# Volume per atom and density for a set of crystals of space group P-4m2 that contain copper

For 17 crystals of space group P-4m2 that contain copper, the volume per atom and density were calculated with r2SCAN in VASP 6.6.1 and collected in the table below. Unlike the other columns, the mean atomic mass came directly from the formula of each crystal.

| crystal | volume per atom (Å³) | density (g/cm³) | mean atomic mass (u) |
|---|---|---|---|
| BeCuS2 | 15.78 | 3.60 | 34.17 |
| YCuS2 | 23.15 | 3.88 | 54.14 |
| MgCu2S2 | 17.15 | 4.17 | 43.10 |
| ZnCuS2 | 18.39 | 4.36 | 48.26 |
| GaCuS2 | 18.56 | 4.41 | 49.35 |
| RbTiCuN2 | 16.73 | 4.46 | 44.98 |
| AlCuSe2 | 21.55 | 4.79 | 62.12 |
| Cu2ICl | 23.14 | 5.19 | 72.36 |
| MgCu2Se2 | 19.59 | 5.24 | 61.87 |
| In3CuP2Te2 | 27.92 | 5.39 | 90.64 |
| MgCu2Te2 | 23.86 | 5.66 | 81.32 |
| Cu2NF | 11.60 | 5.73 | 40.02 |
| In3CuSb2Te2 | 32.78 | 5.74 | 113.34 |
| Mg3CdCu8 | 14.10 | 6.81 | 57.81 |
| TlCuSe2 | 25.75 | 6.86 | 106.47 |
| MgCd3Cu8 | 14.29 | 8.42 | 72.49 |
| TlCuO2 | 14.31 | 8.70 | 74.98 |

TlCuO2 came out with the highest density (8.70 g/cm³), while BeCuS2 had the lowest (3.60 g/cm³). A higher density tended to go with a higher mean atomic mass in this table. An example that did not follow was Cu2NF against YCuS2. The density was 5.73 g/cm³ for Cu2NF and 3.88 g/cm³ for YCuS2, yet the mean atomic mass of Cu2NF (40.02 u) was lower than that of YCuS2 (54.14 u). Since density is the mean atomic mass divided by the volume per atom, YCuS2 can be less dense than Cu2NF despite its heavier atoms. Its atoms take up more room: 23.15 Å³ against 11.60 Å³. Mg3CdCu8 compared with In3CuP2Te2 is an exception too. Although the density of Mg3CdCu8 is higher (6.81 g/cm³ against 5.39 g/cm³), its mean atomic mass is lower: 57.81 u against 90.64 u. In3CuP2Te2 is the less dense of the two although its atoms are heavier. The reason is that they take up more room, with a volume per atom of 27.92 Å³ against 14.10 Å³ for Mg3CdCu8. A close match in density (5.66 g/cm³ for MgCu2Te2, 5.73 g/cm³ for Cu2NF) did not carry over to the mean atomic mass, which was 81.32 u and 40.02 u respectively. For the series MgCu2S2 4.17 g/cm³, MgCu2Se2 5.24 g/cm³, MgCu2Te2 5.66 g/cm³, where one element was replaced by the next heavier one in its group each time, the density rose throughout. The 5 crystals that contain sulfur averaged 4.08 g/cm³ in density, while all other crystals averaged 6.08 g/cm³.